Point defects in crystals that contain hafnium: maximum gap near the Fermi level and distance to the site's neighbours

This table holds the maximum gap near the Fermi level and distance to the site's neighbours of 6 point defects in crystals that contain hafnium. The numbers come from PBEsol calculations run in the unnamed code.

| crystal | crystal structure | defect | max. gap near the Fermi level (eV) | mean distance to neighbours (Å) |
|---|---|---|---|---|
| ThHfSi2O8 | I-4m2 | N-doped, cell of 36 atoms | 3.545 | 1.705 |
| Mg2HfSiO6 | R3 | Ga-doped, cell of 40 atoms | 4.694 | 2.019 |
| SrHfO3 | Pnma | 12.5% Ta | 3.776 | 2.020 |
| ZrHfSi2O8 | Cm | Nb-doped, cell of 36 atoms | 3.175 | 2.038 |
| HfO2 | rutile | 12.5% N | 2.307 | 2.145 |
| ZrHf2TiO8 | C222 | S-doped, cell of 48 atoms | 2.297 | 2.420 |

The distance to the site's neighbours spans from 1.705 Å for N-doped ThHfSi2O8 to 2.420 Å for S-doped ZrHf2TiO8. Crystals with a larger distance to the site's neighbours tend to have a smaller maximum gap near the Fermi level. Not all crystals follow it. Ga-doped Mg2HfSiO6 has a larger distance to the site's neighbours than N-doped ThHfSi2O8, 2.019 Å versus 1.705 Å. Its maximum gap near the Fermi level, however, is larger: 4.694 eV versus 3.545 eV. Compare Ga-doped Mg2HfSiO6 and Nb-doped ZrHfSi2O8. The distance to the site's neighbours is nearly equal (2.019 Å and 2.038 Å). The maximum gap near the Fermi level, however, is 4.694 eV and 3.175 eV.